This table holds calculated maximum atomic spin moments for 10 crystals that contain silicon. The calculations used LDA as implemented in SIESTA 5.4.2. All structures had been relaxed with r2SCAN prior to the calculations. Mean atomic mass is taken from the formula, not from the calculations.

| crystal | structure | mean atomic mass (u) | max. spin moment of an atom (μB) |
|---|---|---|---|
| Mn2Cu4SiGeS8 | Pm | 45 | 4.27 |
| MnCu2SiS4 | Pmn2_1 | 42 | 4.27 |
| GaFe6Si | R-3m | 54 | 2.49 |
| InFe6Si | R-3m | 60 | 2.48 |
| AlFe6Si | R-3m | 49 | 2.46 |
| ZnFe6Si | R-3m | 54 | 2.41 |
| V2Co4Si3Ge | Amm2 | 49 | 0.55 |
| Zr2CoNi3Si4 | C222 | 53 | 0.44 |
| HfCoPtSi2 | Cmme | 98 | 0.28 |
| HfCoIrSi2 | Cmme | 97 | 0.20 |

Down the group, in the series AlFe6Si 2.46 μB, GaFe6Si 2.49 μB, InFe6Si 2.48 μB, the maximum atomic spin moment follows no single direction. A larger maximum atomic spin moment mostly goes with a lower mean atomic mass in this table. Compare GaFe6Si and V2Co4Si3Ge: maximum atomic spin moment 2.49 μB against 0.55 μB, mean atomic mass 54 u against 49 u. Despite the larger maximum atomic spin moment, GaFe6Si has the higher mean atomic mass.